### Crystals of space group C2/m compared by shear modulus and formation energy

For 12 crystals of space group C2/m, the table gives the shear modulus and formation energy as calculated with PET-OMat-S in UPET 0.3.1.

| crystal | shear modulus (GPa) | formation energy (eV/atom) |
|---|---|---|
| Nb3Al8 | 87 | −0.361 |
| Zr5HfN6 | 130 | −1.820 |
| CsKCr4As4 | 25 | −0.179 |
| SiGePb | 21 | 0.254 |
| Si4C | 72 | 0.356 |
| TiNb4N5 | 120 | −1.108 |
| CaTiMn4Si4 | 61 | −0.429 |
| MnSb4 | 31 | 0.059 |
| Y3Sc4N7 | 129 | −1.842 |
| Sc4In3N7 | 110 | −0.988 |
| Ta3NbC4 | 175 | −0.614 |
| Pb7Te2S5 | 23 | −0.488 |

The formation energy is highest for Si4C and lowest for Y3Sc4N7: 0.356 eV/atom against −1.842 eV/atom. Crystals with a higher shear modulus mostly have a lower formation energy. The tendency fails for Si4C against Pb7Te2S5: the shear modulus of Si4C is higher (72 GPa versus 23 GPa), and still its formation energy is higher (0.356 eV/atom versus −0.488 eV/atom). On average, the formation energy is −1.440 eV/atom for the 4 crystals that contain nitrogen and −0.175 eV/atom for the others.